The table below lists the mean nearest-neighbour distance and work function of 12 films that contain scandium, all of which were calculated with PBEsol in the unnamed plane-wave code.

| crystal | crystal structure | film | mean nearest-neighbour distance (Å) | work function (eV) |
|---|---|---|---|---|
| Sc5NiAg2Au2(110) | – | 9 Å, Au at the surface | 2.7230 | 3.537 |
| ScPd2P(010) | – | 7 Å, Sc at the surface | 2.3567 | 2.998 |
| ScTaRu2(110) | Heusler | 4.4 Å | 2.5491 | 4.151 |
| YSc2N3(110) | I4/mmm | 9.3 Å | 2.2051 | 3.260 |
| ScTaC2(11-20) | R-3m | 9.5 Å | 2.1286 | 3.683 |
| ScInTe2(10-10) | – | 11 Å, In at the surface | 2.8706 | 3.771 |
| Li5Sc2(110) | – | 11 Å, Sc at the surface | 3.0227 | 3.131 |
| Sc4InN5(100) | C2/m | 18.4 Å | 2.1416 | 3.398 |
| ScIn3C3(11-20) | P-6m2 | 7.6 Å | 2.0754 | 3.757 |
| Sc2Sb(101) | P4/nmm | 11.0 Å | 2.8781 | 2.827 |
| Y2Sc3In5N10(010) | – | 8 Å, Y at the surface | 2.2104 | 3.701 |
| ScInCu(11-20) | P6_3/mmc | 6.7 Å | 2.6959 | 4.299 |

For these crystals, the work function and the mean nearest-neighbour distance vary without any clear connection to each other. The two ends of the range of work function are ScInCu(11-20), with the largest work function of 4.299 eV, and Sc2Sb(101), with the smallest work function of 2.827 eV.